The ionisation energy and minimum direct gap given here for 9 single layers are calculated values, obtained with LDA in GPAW 26.7.0. Before the present calculations, all structures had been relaxed using rev-vdW-DF2.

```
crystal   ionisation energy (eV)  minimum direct gap (eV)
MgCl2                       8.42                     5.81
PbCl2                       7.22                     3.36
AlTlBr4                     6.54                     2.97
WO2                         6.72                     1.87
WSe2                        5.36                     1.61
MoSe2                       5.58                     1.50
Ge2IN                       5.36                     0.93
Sb4Te5Se                    5.20                     0.86
BSb                         4.77                     0.33
```

The largest minimum direct gap in the table is found for MgCl2 (5.81 eV), the smallest for BSb (0.33 eV). Crystals with a higher ionisation energy tend to have a larger minimum direct gap as well. The tendency is not followed by WO2 and AlTlBr4. Although the ionisation energy of WO2 is higher (6.72 eV against 6.54 eV), its minimum direct gap is smaller than that of AlTlBr4 (1.87 eV against 2.97 eV).